For 14 crystals that contain silicon, the band gaps were calculated with HSE06@PBE. The calculations were done in GPAW 26.7.0. The table shows the results. Before these calculations, all structures were relaxed with PBE. The mean atomic mass follows from the formula alone. No calculation was needed for it. These results do not prove that the crystals can be made. Some of the crystals exist only on paper.

```
crystal      structure  mean atomic mass (u)  band gap (eV)
HfSiO4           P-3m1                 45.10           5.47
Si3Ge             C2/m                 39.22           1.09
ZrSi5N8            I-4                 24.55           4.64
Li4SiO4           Cmcm                 13.32           7.06
MgSiSb2         Pna2_1                 73.98           1.23
TaSi2SbO8        I-4m2                 40.57           2.30
Si2GePb3C6        P31m                 68.54           1.26
HfSiGe2N4O2         P1                 43.99           4.26
ZnSiAs2          I-42d                 60.83           1.63
SiPbO4          C222_1                 49.88           2.85
Si3N4            I-43d                 20.04           5.50
YInSi2O7            C2                 33.81           5.23
Si2GeCO8            C2                 22.40           6.48
ZrSi2GeO8         P2/m                 29.00           3.44
```

Crystals with a higher mean atomic mass tend to have a smaller band gap. This is a general trend and not a strict rule. One exception can be seen when HfSiO4 is compared with ZrSi2GeO8. HfSiO4 has the higher mean atomic mass, 45.10 u against 29.00 u. But its band gap is larger, 5.47 eV against 3.44 eV.

Of all crystals in the table, Li4SiO4 has the largest band gap, at 7.06 eV. Si3Ge has the smallest band gap, at 1.09 eV. The mean band gap differs between two groups. It is 4.64 eV for the 8 crystals that contain oxygen. It is 2.56 eV for the others.